**Crystals that contain manganese: computed Poisson's ratio, maximum zone-centre phonon frequency without LO shift and shear modulus**

The following table holds the Poisson's ratio, maximum zone-centre phonon frequency without LO shift and shear modulus of 10 crystals that contain manganese. All values come from calculations with MACE-MPA-0 in MACE.

| crystal | Poisson's ratio | max. phonon at Γ, no LO shift (cm⁻¹) | shear modulus (GPa) |
|---|---|---|---|
| MnCoGe2 (C2/m) | 0.205 | 251.42 | 68.8 |
| Mg6MnO8 (Fm-3m) | 0.223 | 573.87 | 91.7 |
| Mn3Si (Pm-3n) | 0.229 | 290.85 | 104.6 |
| MnCo2Si (Heusler) | 0.271 | 315.10 | 104.9 |
| MnNiPt (P3m1) | 0.313 | 247.61 | 64.5 |
| MnCoPd6 (P4/mmm) | 0.318 | 201.32 | 61.4 |
| Mn2NiPdSb2 (R3m) | 0.333 | 216.49 | 36.4 |
| Mn2AlGa2 (Cmmm) | 0.334 | 289.05 | 37.8 |
| Mn4CdO8 (C2/m) | 0.360 | 528.38 | 29.0 |
| TiMnCu2S4 (I-42m) | 0.381 | 371.18 | 17.7 |

TiMnCu2S4 gives the highest Poisson's ratio, 0.381. At the other end, MnCoGe2 gives 0.205. In most cases a higher shear modulus comes with a lower Poisson's ratio. A case that does not fit is the comparison of MnCo2Si (shear modulus 104.9 GPa, Poisson's ratio 0.271) with MnCoGe2 (shear modulus 68.8 GPa, Poisson's ratio 0.205), where the higher shear modulus is accompanied by a higher Poisson's ratio.